Calculated maximum atomic spin moment and mean nearest-neighbour distance of crystals that contain oxygen

This table contains 12 crystals that contain oxygen and their maximum atomic spin moment and mean nearest-neighbour distance, each calculated with PBEsol in the unnamed code.

```
crystal     structure  max. spin moment of an atom (μB)  mean nearest-neighbour distance (Å)
Mn3PO7            R3m                              3.12                                 1.71
TiNb2MoO8          Cm                              0.46                                 1.91
Sc2AlFeO6       Fm-3m                              0.87                                 1.95
Ti2NbVO8         Immm                              1.19                                 1.96
Na2LiNi3O6        P-1                              0.74                                 1.97
Ta2NbVO8         Imm2                              1.56                                 1.99
MnGa2O4        spinel                              3.83                                 2.00
Y2NiO4         I4/mmm                              1.14                                 2.02
FeRuSb2O6          R3                              3.33                                 2.02
SrMn2BiO6        I4mm                              2.76                                 2.02
SrCaRu2O6    P4_2/mcm                              0.80                                 2.06
La2NiO4        I4/mmm                              1.20                                 2.11
```

Sorting by the maximum atomic spin moment does not bring the mean nearest-neighbour distance into any recognizable order.